# Band gaps for a set of crystals that contain sulfur

The following table collects the calculated band gaps of 10 crystals that contain sulfur. The calculations were carried out in VASP at the HSEsol level. All calculations use structures relaxed beforehand with LDA. Mean atomic masses are included for reference. They are fixed by the formula and are not calculated quantities.

<table>
<tr><th>crystal</th><th>structure</th><th>band gap (eV)</th><th>mean atomic mass (u)</th></tr>
<tr><td>MgZn2S3</td><td>Cc</td><td>3.788</td><td>41.87</td></tr>
<tr><td>MgZn2S3</td><td>Imm2</td><td>3.760</td><td>41.87</td></tr>
<tr><td>MgZn2S3</td><td>Cm</td><td>3.654</td><td>41.87</td></tr>
<tr><td>SrS</td><td>rock salt</td><td>3.205</td><td>59.84</td></tr>
<tr><td>ZnAl2Se2S2</td><td>Cmm2</td><td>3.003</td><td>48.77</td></tr>
<tr><td>Sc2ZnSe2S2</td><td>Cmm2</td><td>2.834</td><td>53.91</td></tr>
<tr><td>SnS2</td><td>I-42d</td><td>2.608</td><td>60.94</td></tr>
<tr><td>ZnGa2Se2S2</td><td>Cmm2</td><td>2.425</td><td>60.98</td></tr>
<tr><td>Zn5CdSe3S3</td><td>Cm</td><td>2.232</td><td>64.37</td></tr>
<tr><td>MgSnSeS</td><td>R3m</td><td>0.686</td><td>63.51</td></tr>
</table>

The mean atomic mass and the band gap tend to move in opposite directions across the table. An exception is SrS compared with ZnAl2Se2S2. Although SrS has the higher mean atomic mass, 59.84 u against 48.77 u, its band gap of 3.205 eV is larger than the 3.003 eV of ZnAl2Se2S2. Of all crystals listed, MgZn2S3 (Cc) has the largest band gap (3.788 eV) and MgSnSeS the smallest (0.686 eV).